# A comparison of surface energy, electron affinity and minimum direct gap across films that contain magnesium

For 10 films that contain magnesium, we collect here the surface energy, electron affinity and minimum direct gap as obtained from r2SCAN calculations carried out in VASP.

| crystal | crystal structure | film | surface energy (J/m²) | electron affinity (eV) | minimum direct gap (eV) |
|---|---|---|---|---|---|
| MgZnO2(11-20) | R-3m | 6.0 Å | 2.0 | 3.7 | 1.3 |
| Ba2MgSO6(110) | Fm-3m | 5.5 Å | 1.1 | 2.9 | 2.0 |
| MgZn4O5(110) | I4/mmm | 4.3 Å | 0.9 | 3.5 | 2.2 |
| MgGeP2(010) | Pna2_1 | 4.1 Å | 0.6 | 4.2 | 1.8 |
| MgS2(11-20) | R-3m | 4.0 Å | 0.5 | 3.8 | 2.3 |
| Mg4Se3S(11-20) | P-6m2 | 11.1 Å | 0.5 | 2.8 | 2.8 |
| Mg3P2(111) | Pn-3m | 13.8 Å | 0.5 | 2.6 | 1.7 |
| Mg2Zn2SeS3(11-20) | P3m1 | 3.9 Å | 0.5 | 2.9 | 3.6 |
| MgZnSe2(11-20) | P3m1 | 6.2 Å | 0.5 | 3.2 | 3.0 |
| MgBeSe2(11-20) | P3m1 | 11.6 Å | 0.3 | 2.4 | 3.6 |

On the whole, the minimum direct gap is smaller where the surface energy is higher, although the trend is not strict. Not every pair follows this pattern. Although MgZn4O5(110) has a higher surface energy than Mg3P2(111), 0.9 J/m² versus 0.5 J/m², its minimum direct gap of 2.2 eV is larger than that of Mg3P2(111), which is 1.7 eV. The 3 crystals that contain oxygen have a mean surface energy of 1.3 J/m², compared with 0.5 J/m² for the rest. Among these crystals, MgZnO2(11-20) has the highest surface energy, at 2.0 J/m², while MgBeSe2(11-20) has the lowest, at 0.3 J/m².